# Computed outward shift of the neighbours, maximum shift of a host atom and defect formation energy for point defects in crystals that contain titanium

The table lists the outward shift of the neighbours, maximum shift of a host atom and defect formation energy of 8 point defects in crystals that contain titanium, calculated with PET-MAD-S 1.6 in UPET.

\begin{tabular}{lrrrrr}
\hline
crystal & crystal structure & defect & mean outward shift of neighbours (Å) & max. shift of a host atom (Å) & defect formation energy (eV) \\
\hline
Ti2WMoSi4 & Pmm2 & Si vacancy (next to 1 Mo, 6 Si, 4 Ti and 1 W), cell of 31 atoms & -0.11 & 0.688 & 1.91 \\
Ti5Nb3Si8 & Cmmm & Ti vacancy (site 3 of 3), cell of 31 atoms & -0.08 & 0.171 & 1.67 \\
TiSe & NiAs type & Se vacancy, cell of 35 atoms & -0.09 & 0.132 & 1.51 \\
Ti2SnBrN3 & P4/mmm & N vacancy (6-fold site), cell of 27 atoms & -0.02 & 0.130 & 1.87 \\
TiTa2NbC4 & R3m & Ti vacancy, cell of 31 atoms & 0.04 & 0.092 & 6.40 \\
Hf2Ti2NbN5 & Cm & Ti-on-Hf antisite (site 2 of 2), cell of 30 atoms & -0.03 & 0.084 & -0.12 \\
TiNbC2 & P4/mmm & Ti vacancy, cell of 31 atoms & 0.04 & 0.055 & 6.65 \\
Ti2InC & P6\_3/mmc & Ti-on-In antisite, cell of 32 atoms & -0.01 & 0.028 & 1.09 \\
\hline
\end{tabular}

Averaged over the 3 crystals that contain carbon, the outward shift of the neighbours is 0.02 Å, compared with -0.07 Å for the rest. Crystals with a larger outward shift of the neighbours mostly have a smaller maximum shift of a host atom. The Ti vacancy in TiTa2NbC4 and the Ti-on-In antisite in Ti2InC run against this tendency. The outward shift of the neighbours is 0.04 Å for the Ti vacancy in TiTa2NbC4 and -0.01 Å for the Ti-on-In antisite in Ti2InC, but the maximum shift of a host atom of the Ti vacancy in TiTa2NbC4, 0.092 Å, is larger than that of the Ti-on-In antisite in Ti2InC, 0.028 Å.

The defects are neutral, and their energies refer to atoms exchanged with the pure elements.